## Results of a calculation of transverse speed of sound, mean nearest-neighbour distance, longitudinal speed of sound and Poisson's ratio for crystals that contain arsenic

We calculated the transverse speed of sound, mean nearest-neighbour distance, longitudinal speed of sound and Poisson's ratio of 11 crystals that contain arsenic with PET-OMat-S as implemented in UPET 0.3.1, and the table that follows reports the values obtained.

| crystal | transverse speed of sound (km/s) | mean nearest-neighbour distance (Å) | longitudinal speed of sound (km/s) | Poisson's ratio |
|---|---|---|---|---|
| TaMn6Al3As3 (P-6m2) | 3.524 | 2.54 | 5.80 | 0.2074 |
| Ga4AsP3 (Cm) | 3.271 | 2.40 | 5.56 | 0.2353 |
| Al2Ga2As3P (Fmm2) | 3.183 | 2.43 | 5.48 | 0.2449 |
| Mg6SbAs3 (R-3m) | 2.890 | 2.69 | 5.00 | 0.2491 |
| K4NiPdAs4 (C2/m) | 1.733 | 2.79 | 3.02 | 0.2547 |
| Al8As7P (Pmm2) | 3.421 | 2.46 | 5.97 | 0.2555 |
| Al4AsP3 (P3m1) | 4.085 | 2.40 | 7.16 | 0.2586 |
| Ga5BSb5As (Pmm2) | 2.128 | 2.57 | 3.96 | 0.2973 |
| CsCu4As3 (P4/mmm) | 1.700 | 2.58 | 3.17 | 0.2974 |
| AlBAsN (Pmm2) | 3.427 | 1.82 | 6.62 | 0.3167 |
| LaYRh2As2 (Imm2) | 1.720 | 2.66 | 4.25 | 0.4022 |

A general tendency emerges from the data, in that a lower longitudinal speed of sound is usually found in crystals with a larger mean nearest-neighbour distance. One pair that departs from this trend is TaMn6Al3As3 and Al2Ga2As3P. Although the mean nearest-neighbour distance of TaMn6Al3As3 is larger (2.54 Å compared with 2.43 Å), its longitudinal speed of sound of 5.80 km/s is higher than the 5.48 km/s found for Al2Ga2As3P. A second departure from this tendency appears for Mg6SbAs3 and Ga5BSb5As: although Mg6SbAs3 has the larger mean nearest-neighbour distance (2.69 Å against 2.57 Å), its longitudinal speed of sound of 5.00 km/s is higher than the 3.96 km/s found for Ga5BSb5As. Within the table, K4NiPdAs4 has the largest mean nearest-neighbour distance, at 2.79 Å, while AlBAsN has the smallest, at 1.82 Å. For Al2Ga2As3P the mean nearest-neighbour distance is 2.43 Å and for Al4AsP3 it is 2.40 Å, so the two hardly differ, yet the longitudinal speed of sound amounts to 5.48 km/s in the first case and 7.16 km/s in the second.